We calculated the volume per atom and density for 11 crystals of space group P-3m1 and collected the results in the table below. The method was rev-vdW-DF2, and the program was VASP. The column with the mean atomic mass was taken from the formulas, not from the calculations.

| crystal | mean atomic mass (u) | volume per atom (Å³) | density (g/cm³) |
|---|---|---|---|
| Pb2Sb2O5 | 81.99 | 16.639 | 8.182 |
| TiReTe4 | 124.08 | 26.376 | 7.812 |
| TiTaTe4 | 123.20 | 26.602 | 7.691 |
| CdBi4Te7 | 153.46 | 33.586 | 7.587 |
| Cd2Sb2O5 | 60.93 | 14.747 | 6.861 |
| Ge2Sb2Se5 | 87.07 | 25.085 | 5.764 |
| In2TeSe | 109.05 | 33.081 | 5.474 |
| Zr2Se3S | 75.24 | 24.538 | 5.091 |
| Mg2In2Te2Se3 | 85.60 | 28.567 | 4.976 |
| TiAl | 37.42 | 16.666 | 3.729 |
| TiN2O6F2 | 19.08 | 10.931 | 2.898 |

The volume per atom was largest for CdBi4Te7 at 33.586 Å³ and smallest for TiN2O6F2 at 10.931 Å³. As a rule, a larger volume per atom went along with a higher mean atomic mass in this table. The rule was a tendency, and it had exceptions. The trend breaks for In2TeSe and TiReTe4. Although the volume per atom of In2TeSe is larger (33.081 Å³, compared with 26.376 Å³ for TiReTe4), the mean atomic mass of In2TeSe is lower (109.05 u, compared with 124.08 u). Among the crystals, 3 contain oxygen. Their mean volume per atom was 14.106 Å³, while the others had a mean volume per atom of 26.813 Å³.